The volume per atom and density shown here were calculated for 7 crystals of three elements with MACE at the MACE-MPA-0+D3(BJ) level. Mean atomic mass follows from the formula alone and is not a result of the calculations.

| crystal | volume per atom (Å³) | density (g/cm³) | mean atomic mass (u) |
|---|---|---|---|
| BaCuF4 (Cmc2_1) | 14.9 | 5.14 | 46.1 |
| CdGeAs2 (I-42d) | 25.3 | 5.49 | 83.7 |
| ScHO2 (R-3m) | 10.0 | 3.22 | 19.5 |
| In2PN (P-4m2) | 19.9 | 5.74 | 68.7 |
| ZnPb3S4 (R-3m) | 23.2 | 7.28 | 101.9 |
| HgCdSe2 (P3m1) | 29.3 | 6.67 | 117.7 |
| LaCuO2 (R-3m) | 18.0 | 5.39 | 58.6 |

ZnPb3S4 and ScHO2 mark the two ends of the range in density, with 7.28 g/cm³ and 3.22 g/cm³. In general, the mean atomic mass increases with the density, though not in every case. The trend does not always hold. In2PN has a higher density than CdGeAs2 (5.74 g/cm³ against 5.49 g/cm³), yet its mean atomic mass is lower: 68.7 u compared with 83.7 u. Volume per atom explains why CdGeAs2 is less dense than In2PN despite its heavier atoms: 25.3 Å³ for CdGeAs2 against 19.9 Å³ for In2PN. Density equals mean atomic mass over volume per atom, so the volume difference decides the comparison.